## Crystals of space group R-3 that contain sulfur: calculated formation energy and mean nearest-neighbour distance

Listed below are 19 crystals of space group R-3 that contain sulfur together with their formation energy and mean nearest-neighbour distance. These values were obtained from calculations with PET-OMat-S performed in UPET.

```
crystal,formation energy (eV/atom),mean nearest-neighbour distance (Å)
AgMo6S8,-0.6629,2.419
Mg3FeS8,-0.7453,2.242
Ba2TaSbS6,-1.2112,2.618
Cr2S3,-0.7061,2.389
Li3SbS3,-0.9385,2.486
CdHgC2S6,0.1495,1.923
Ba2TaAsS6,-1.1514,2.604
InCu6AuS4,0.0289,2.440
NdMo6S8,-0.9357,2.444
Li2NbBiS6,-0.5430,2.474
FeCo3S8,-0.4049,2.203
FeNi3S8,-0.3137,2.185
ZnCdC2S6,0.0380,1.899
Li2VBiS6,-0.4544,2.389
Ba2ScTaS6,-1.6768,2.606
Mn3RuS8,-0.5188,2.265
Ba2TaPS6,-1.0925,2.596
Mo6SnS8,-0.6741,2.437
LiMo6S8,-0.7885,2.425
```

The formation energy was highest for CdHgC2S6, at 0.1495 eV/atom, and lowest for Ba2ScTaS6, at -1.6768 eV/atom. The formation energy and the mean nearest-neighbour distance tended to move in opposite directions: where the formation energy was higher, the mean nearest-neighbour distance was usually smaller. An exception to this tendency was InCu6AuS4: its formation energy was higher than that of Mg3FeS8 (0.0289 eV/atom against -0.7453 eV/atom), yet its mean nearest-neighbour distance was larger (2.440 Å against 2.242 Å). In the series Ba2TaPS6 -1.0925 eV/atom, Ba2TaAsS6 -1.1514 eV/atom, Ba2TaSbS6 -1.2112 eV/atom, where a single element was replaced by the next one down its group, the formation energy fell at each step.